Consider the 12 point defects in crystals that contain antimony in the table below, whose distance to the site's neighbours and maximum gap near the Fermi level have been obtained from LDA calculations run in GPAW.

```
crystal     crystal structure                                                              defect  mean distance to neighbours (Å)  max. gap near the Fermi level (eV)
AlGaSbAs                 P3m1  Ge-doped, −2% biaxial strain in the (0001) plane, cell of 36 atoms                           2.4040                                0.33
GeSb2Te2S2                  –                                                       25% Sn, sheet                           2.6874                                0.33
Sb2TeSe2                 R-3m                                                            12.5% Mg                           2.8568                                0.38
B3SbAs2                  Imm2                                          Te-doped, cell of 30 atoms                           2.2262                                0.74
Y3Au3Sb4                I-43d                                                            16.7% Hg                           2.9317                                0.46
Al2BiSb                   R3m                                          Sn-doped, cell of 28 atoms                           2.6174                                0.49
BiSbTe3                     –                                                     14.3% Pb, sheet                           3.2063                                0.48
AlSb                    I-4m2                   6.25% Sn, −1.5% biaxial strain in the (001) plane                           2.8160                                0.67
IrSbS                  Pmn2_1                                          Se-doped, cell of 24 atoms                           2.5148                                0.45
AlGa2Sb3               C222_1                                                              25% Mg                           2.7297                                0.42
GaAlSb2                 P-4m2                                          In-doped, cell of 32 atoms                           2.7577                                0.42
B2SbAs                    R3m                                          Ge-doped, cell of 28 atoms                           2.4536                                0.54
```

In this set of crystals, knowing the maximum gap near the Fermi level tells us little about the distance to the site's neighbours. If we split the table, the 3 crystals that contain gallium come to a mean maximum gap near the Fermi level of 0.39 eV, and the remaining ones to 0.50 eV.